Crystals that contain strontium: volume per atom and formation energy

The table lists the volume per atom and formation energy of 11 crystals that contain strontium, calculated with MACE-MPA-0 in MACE 0.3.16.

| crystal | volume per atom (Å³) | formation energy (eV/atom) |
|---|---|---|
| Sr3CaTi2Pb2O12 (P-4) | 13.530 | -2.54 |
| BaSrHf2O6 (P4/nbm) | 14.444 | -3.53 |
| SrCaCu2O4 (P4/mmm) | 12.838 | -1.88 |
| BaSrAlGa7 (Cm) | 22.458 | -0.43 |
| SrPd5 (P6/mmm) | 19.269 | -0.38 |
| SrTiSnPbSe6 (F-43m) | 27.419 | -0.63 |
| SrCaZnN2 (Cmcm) | 17.915 | -0.66 |
| Sr2HfPbO6 (Amm2) | 15.052 | -2.64 |
| Sr2PdO3 (Immm) | 15.629 | -2.18 |
| SrBiO3 (P2_1/c) | 15.996 | -2.01 |
| SrSnO3 (Pnma) | 13.717 | -2.38 |

- With 27.419 Å³, the volume per atom of SrTiSnPbSe6 is the largest in the set. With 12.838 Å³, that of SrCaCu2O4 is the smallest.
- With some exceptions, the crystals with a larger volume per atom are also those with a higher formation energy.
- Sr2HfPbO6 and SrCaCu2O4 do not follow this trend. Sr2HfPbO6 has the larger volume per atom (15.052 Å³ against 12.838 Å³), but its formation energy is lower (-2.64 eV/atom against -1.88 eV/atom).
- For the 7 crystals that contain oxygen, the mean volume per atom is 14.458 Å³. For the remaining crystals it is 21.765 Å³.